**Crystals of space group P6/mmm, with volume per atom and net spin moment per atom outside the frozen 4f shells**

The table lists volume per atom and net spin moment per atom outside the frozen 4f shells for 12 crystals of space group P6/mmm. All values were calculated with PBE in VASP.

| crystal | volume per atom (Å³) | net moment per atom, without frozen 4f (μB) |
|---|---|---|
| DyFe6Si6 | 12.7 | 0.00 |
| PrFe6Si6 | 13.1 | 0.00 |
| Tb2Co7B3 | 11.6 | 0.31 |
| Ho2NiGe3 | 19.5 | 0.00 |
| PrMn3FeB | 13.8 | 1.21 |
| Er3Co11C4 | 11.4 | 0.27 |
| TbGa2Co3 | 14.9 | 0.17 |
| Ho2YZn6Ni9 | 14.8 | 0.00 |
| Pr2YFe13C2 | 13.6 | 1.37 |
| ErCr6Ge6 | 14.4 | 0.00 |
| HoMn6Sn6 | 17.7 | 0.99 |
| Ho2MnSi3 | 18.6 | 0.34 |

In this table, the net spin moment per atom outside the frozen 4f shells does not follow the volume per atom in any clear way. The mean net spin moment per atom outside the frozen 4f shells is 0.86 μB for the 3 crystals that contain praseodymium and 0.23 μB for all others. These calculations do not establish that every crystal listed can be made. Some of them exist only on paper.